10 crystals that contain tungsten listed. Their bulk modulus and Poisson's ratio were calculated with PET-OMat-S, run in UPET.

```
crystal    structure  bulk modulus (GPa)  Poisson's ratio
HfNbW2Si4       Pmm2              170.75            0.342
TaAgW2          Cmm2              190.80            0.417
TiNi2W        P4/mmm              191.18            0.337
NbW        CsCl type              226.54            0.386
MnW        CsCl type              238.26            0.411
NbW4            Fmmm              267.91            0.315
IrW             Pmma              314.39            0.275
TaW2C3         P-6m2              342.75            0.235
Ta2W2CN3        Imm2              346.24            0.248
TaWMoN3           R3              358.13            0.289
```

Crystals with a higher bulk modulus mostly have a lower Poisson's ratio. Not without exceptions. MnW and HfNbW2Si4 go against this. Bulk modulus: 238.26 GPa for MnW, 170.75 GPa for HfNbW2Si4. Poisson's ratio: 0.411 for MnW, 0.342 for HfNbW2Si4. So MnW has the higher bulk modulus but the higher Poisson's ratio. The bulk modulus of TaWMoN3 is the highest here, 358.13 GPa. That of HfNbW2Si4 is the lowest, 170.75 GPa. 4 crystals contain tantalum. Their mean bulk modulus is 309.48 GPa. The others average 234.84 GPa.